Crystals of four elements and their calculated maximum atomic spin moment and band gap on the k-point mesh

The table below lists the maximum atomic spin moment and band gap on the k-point mesh of 6 crystals of four elements, calculated with r2SCAN in VASP. The crystal structures used in these calculations had previously been relaxed with PBE+U. Gaps under 0.1 eV are given as zero. The column for the mean atomic mass is derived from the formula of each crystal rather than from the calculations.

| crystal | structure | max. spin moment of an atom (μB) | mean atomic mass (u) | gap on the k-point mesh (eV) |
|---|---|---|---|---|
| NaTiFeF6 | P321 | 3.72 | 27 | 0.81 |
| Na2V3MnO8 | R3c | 4.46 | 27 | 0.69 |
| CdCo2GeO5 | P4/nmm | 2.69 | 43 | 1.10 |
| CsKCo2F8 | P4/nmm | 3.19 | 37 | 1.28 |
| Mn2GaInO5 | P6_3/mmc | 4.49 | 42 | 0.00 |
| Rb2CoSe2O6 | C2/m | 2.71 | 44 | 1.82 |

- On the whole, the band gap on the k-point mesh is smaller where the maximum atomic spin moment is larger.
- Compared with CdCo2GeO5, CsKCo2F8 has the larger maximum atomic spin moment (3.19 μB against 2.69 μB) and nevertheless the larger band gap on the k-point mesh (1.28 eV against 1.10 eV), contrary to the tendency.
- Among the 3 crystals that contain cobalt, the maximum atomic spin moment averages 2.86 μB, whereas the remaining crystals average 4.22 μB.
- The maximum atomic spin moment ranges from 2.69 μB for CdCo2GeO5 to 4.49 μB for Mn2GaInO5.